This brief covers 20 crystals of space group R3m. For each, it gives volume per atom, bulk modulus and elastic constant C33. The values come from PET-OMAD-S calculations run in UPET.

| crystal | volume per atom (Å³) | bulk modulus (GPa) | C33 (GPa) |
|---|---|---|---|
| Zr2Nb2VN5 | 10.60 | 259 | 371.01 |
| VWPC | 11.86 | 228 | 344.59 |
| Zr3HfWC5 | 12.00 | 246 | 434.00 |
| NbVC2 | 12.49 | 204 | 284.19 |
| Si3Sn2C5 | 12.51 | 173 | 419.65 |
| Li3Zr2Ir3B | 13.73 | 143 | 218.12 |
| Be3CdSe3S | 18.74 | 72 | 131.51 |
| VGe2Sb | 19.06 | 79 | 102.75 |
| HfGeSnC | 19.18 | 101 | 226.37 |
| ZnCuSe2 | 20.96 | 69 | 100.83 |
| Mg3Zn4Se5S2 | 22.92 | 57 | 103.95 |
| Al5SbAs4 | 24.06 | 62 | 124.64 |
| Mg4TeSeS2 | 25.87 | 47 | 76.37 |
| Zn4Te3Se | 26.58 | 51 | 95.86 |
| Al4Sb3As | 27.52 | 54 | 105.84 |
| Mg2TeS | 27.52 | 42 | 73.59 |
| Ga2In5SbAs6 | 27.54 | 52 | 101.10 |
| Zn2Cd2Te3Se | 29.53 | 46 | 81.69 |
| Cd4Hg4Te3Se4S | 30.23 | 46 | 71.05 |
| SiSn9 | 33.16 | 42 | 74.61 |

The trend is negative. A larger volume per atom usually comes with a lower bulk modulus. Not every pair fits. For Al4Sb3As, the volume per atom is 27.52 Å³, larger than the 25.87 Å³ of Mg4TeSeS2. Its bulk modulus of 54 GPa is higher than the 47 GPa of Mg4TeSeS2.

At the top of the volume per atom range is SiSn9, with 33.16 Å³. At the bottom is Zr2Nb2VN5, with 10.60 Å³. Of the crystals listed, 3 contain zirconium. On average, their volume per atom is 12.11 Å³. For the others it is 22.93 Å³.